**Crystals that contain oxygen: computed band gaps**

The table below covers 10 crystals that contain oxygen. Its columns give the band gaps. None of these values was measured. They come from PBEsol calculations in GPAW. No calculation is behind the mean atomic mass. You can read it off the formula.

```
crystal	structure	band gap (eV)	mean atomic mass (u)
TaNbTl2S5O	Pmmm	0.000	85.89
Ca6GeSnO2	Fm-3m	0.000	46.38
SiSn3O8	P2	1.635	42.68
NbO2F	P4/mmm	0.955	35.98
Hf2TiVO8	C2/m	0.000	48.65
YAuTeO	P3m1	0.000	107.37
Ti3SnO8	P3m1	3.571	32.53
ZrHfSiGeO8	I-4	4.144	41.54
HfTeO	P3m1	0.000	107.36
Zr2HfGeO8	P-4m2	1.078	46.80
```

In most cases a larger band gap goes with a lower mean atomic mass. Compare SiSn3O8 with NbO2F. The band gap is 1.635 eV for SiSn3O8 and 0.955 eV for NbO2F. By the tendency, you would expect the opposite of what we find: the mean atomic mass of SiSn3O8 is higher, 42.68 u against 35.98 u.

Keep in mind that PBEsol usually gives band gaps smaller than those measured.